For 9 crystals that contain germanium, we calculated the band gaps with PBEsol+D3, using SIESTA, and the results are collected in the table below. The calculations start from structures that had already been relaxed with PBEsol. The mean atomic mass in the table is not a calculated result, but follows directly from the chemical formula.

```
crystal               band gap (eV)  mean atomic mass (u)
Si3GeO8 (P1)                    5.0                  23.7
Li2GeO3 (Cmc2_1)                3.7                  22.4
Si2GeN4 (P2_1/m)                3.6                  26.4
GeO2 (P6_222)                   3.0                  34.9
Si2GeSnO8 (P3)                  2.9                  31.3
SiGeO4 (P2_1/c)                 2.8                  27.5
GeSiC2 (R3m)                    1.3                  31.2
Si2GeSnC4 (Pm)                  0.8                  36.9
Cs2Ge2Br3Cl3 (P-4m2)            0.4                  75.7
```

Of all the entries, Si3GeO8 reaches the largest band gap, 5.0 eV, whereas Cs2Ge2Br3Cl3 shows the smallest, 0.4 eV. There is a broad tendency for the mean atomic mass to be lower in crystals whose band gap is larger. The trend does not hold for GeO2 and SiGeO4. Although the band gap of GeO2, 3.0 eV, is larger than that of SiGeO4, 2.8 eV, its mean atomic mass is higher, at 34.9 u against 27.5 u.

The band gaps reported here come from PBEsol+D3, which usually gives smaller values than measurement.